# Computed elastic constant C33 and mean nearest-neighbour distance of crystals of three elements

This table covers 16 crystals of three elements. For each crystal it gives elastic constant C33 and mean nearest-neighbour distance, as calculated with MACE-MPA-0 in MACE.

| crystal | structure | C33 (GPa) | mean nearest-neighbour distance (Å) |
|---|---|---|---|
| Na5Sr2As3 | I4/mmm | 39.0 | 3.11 |
| Mg4SiPb | R3m | 43.3 | 2.83 |
| NaCdSi | P4/nmm | 52.5 | 2.89 |
| RbAuTe2 | P6_3/mmc | 55.8 | 3.09 |
| YbZnS2 | R-3m | 116.5 | 2.65 |
| NdYO3 | P3m1 | 149.3 | 2.33 |
| FeAgAs | P4/nmm | 172.8 | 2.45 |
| Nb2Co3Ag | R-3m | 179.3 | 2.56 |
| LaLuO3 | P6_3/mmc | 203.2 | 2.23 |
| FeNi6Sn | P4/mmm | 259.6 | 2.52 |
| Zr3Ta2Si3 | P6_3/mcm | 334.3 | 2.72 |
| Fe3Co2Pd | P-3m1 | 342.8 | 2.46 |
| Ga2In3N5 | R-3m | 346.1 | 2.25 |
| Ta3NbRu4 | I4/mmm | 370.6 | 2.73 |
| TiMoN | R3m | 381.2 | 2.08 |
| LuSc2N3 | P-3m1 | 429.4 | 2.29 |

A higher elastic constant C33 mostly goes with a smaller mean nearest-neighbour distance. This is a tendency, not a strict rule. Compare Ta3NbRu4 with NdYO3. The elastic constant C33 of Ta3NbRu4 is higher: 370.6 GPa against 149.3 GPa. The mean nearest-neighbour distance of Ta3NbRu4 is larger: 2.73 Å against 2.33 Å. The mean nearest-neighbour distance is largest for Na5Sr2As3 (3.11 Å). It is smallest for TiMoN (2.08 Å).